This page collects calculated ionisation energy and band gap for 7 sheets that contain sulfur. The calculations used vdW-DF-cx in VASP 6.6.1. The geometries come from an earlier relaxation with PBE+D3(BJ).

```
crystal	form	ionisation energy (eV)	band gap (eV)
GaS	parallel, S over S	6.165	2.2
Cu2WS4	single layer	5.760	1.6
In2SeS	2 layers	5.884	1.2
Mo2Se3S	2 layers	5.511	1.1
ZrHf2S6	single layer	6.433	1.1
MoS2	4 layers	5.365	0.9
In2S3	3 layers	6.735	0.6
```

We see no clear pattern between band gap and ionisation energy in this set. Of all entries, In2S3 has the highest ionisation energy, 6.735 eV. MoS2 has the lowest one, 5.365 eV.